Calculated here with r2SCAN in the unnamed plane-wave code: effective electron mass, mean nearest-neighbour distance, effective hole mass and formation energy of 6 crystals of space group R-3m, one row per crystal.

| crystal | electron mass (mₑ) | mean nearest-neighbour distance (Å) | hole mass (mₑ) | formation energy (eV/atom) |
|---|---|---|---|---|
| K4CdP2 | 0.289 | 2.91 | 2.4 | -0.474 |
| RbKSn2O3 | 0.308 | 2.32 | 0.2 | -1.577 |
| Sr3Bi2O8 | 0.332 | 2.09 | 0.9 | -1.893 |
| Y3Sc4N7 | 0.221 | 2.32 | 0.4 | -2.045 |
| ScAuO2 | 0.633 | 2.06 | 0.4 | -2.438 |
| La4ZrHf3O14 | 2.634 | 2.16 | 0.8 | -3.838 |

Crystals with a higher formation energy tend to have a larger mean nearest-neighbour distance as well, though not in every case. Compared with Y3Sc4N7, Sr3Bi2O8 has a higher formation energy, -1.893 eV/atom against -2.045 eV/atom, and nevertheless a smaller mean nearest-neighbour distance, 2.09 Å against 2.32 Å. Looking down the formation energy column, the values run from -3.838 eV/atom for La4ZrHf3O14 to -0.474 eV/atom for K4CdP2.